# Mean nearest-neighbour distance and maximum zone-centre phonon frequency without LO shift of crystals that contain antimony, calculated values

The table below lists the mean nearest-neighbour distance and maximum zone-centre phonon frequency without LO shift of 19 crystals that contain antimony. I calculated all values with PBEsol in the unnamed plane-wave code.

| crystal | structure | mean nearest-neighbour distance (Å) | max. phonon at Γ, no LO shift (cm⁻¹) |
|---|---|---|---|
| InBSbN | P3m1 | 1.891 | 852 |
| Al3SbAs2 | P3m1 | 2.490 | 367 |
| Al2Ga4SbAs5 | Pm | 2.464 | 367 |
| Si3Sb4 | P31c | 2.605 | 340 |
| Ga6Sb3As2P | Pm | 2.472 | 329 |
| In6SbP5 | P3m1 | 2.568 | 323 |
| Al3InSb4 | Amm2 | 2.681 | 321 |
| ZnAlSbTe | R3m | 2.627 | 318 |
| AlGa2InSb4 | Amm2 | 2.672 | 309 |
| AlGaIn4Sb6 | P3m1 | 2.747 | 304 |
| Tl3SbS3 | R3m | 2.685 | 303 |
| Ga5Sb2As3 | Imm2 | 2.484 | 256 |
| IrSb3 | Im-3 | 2.621 | 214 |
| Ga2InSb3 | Imm2 | 2.672 | 213 |
| Na4HgSb2 | R-3m | 2.960 | 189 |
| MgSn2Sb2 | R-3m | 2.958 | 173 |
| KCdSb | P4/nmm | 3.144 | 144 |
| NiSnSb | half-Heusler | 2.714 | 144 |
| Tl4Bi3Sb | I4/mmm | 3.341 | 81 |

The mean nearest-neighbour distance is largest for Tl4Bi3Sb, with 3.341 Å, and smallest for InBSbN, with 1.891 Å. Crystals with a higher maximum zone-centre phonon frequency without LO shift mostly have a smaller mean nearest-neighbour distance. One counterexample is Al3InSb4 compared with Ga5Sb2As3. Its maximum zone-centre phonon frequency without LO shift is higher (321 cm⁻¹ versus 256 cm⁻¹), while its mean nearest-neighbour distance is larger (2.681 Å versus 2.484 Å).